**Calculated net spin moment per atom and volume per atom of crystals of space group P4/mmm that contain germanium**

Values of net spin moment per atom and volume per atom for 7 crystals of space group P4/mmm that contain germanium are given below. They were calculated with VASP at the PBE level. The atomic mass column is taken from the formula. It was not calculated.

| crystal | mean atomic mass (u) | net moment per atom (μB) | volume per atom (Å³) |
|---|---|---|---|
| Mn6AlGe | 54 | 1.286 | 12.1 |
| In4Co15Ge | 71 | 0.963 | 12.8 |
| Mn6SiGeC2 | 45 | 0.566 | 10.7 |
| Al4Ni15Ge | 53 | 0.158 | 11.3 |
| Ru6SiGe | 88 | 0.143 | 13.8 |
| TiCoGe2 | 63 | 0.025 | 14.0 |
| Mn2AuGe | 95 | 0.000 | 15.7 |

For Mn6AlGe the net spin moment per atom is 1.286 μB, the largest value here. For Mn2AuGe it is 0.000 μB, the smallest value. Crystals with a larger volume per atom mostly have a smaller net spin moment per atom.

The tendency does not hold for Mn6AlGe and Mn6SiGeC2. Here Mn6AlGe has the larger volume per atom, 12.1 Å³ against 10.7 Å³, but a larger net spin moment per atom, 1.286 μB against 0.566 μB. The same happens for In4Co15Ge and Al4Ni15Ge. Of the two, In4Co15Ge has the larger volume per atom (12.8 Å³ vs. 11.3 Å³). Its net spin moment per atom is still larger (0.963 μB vs. 0.158 μB).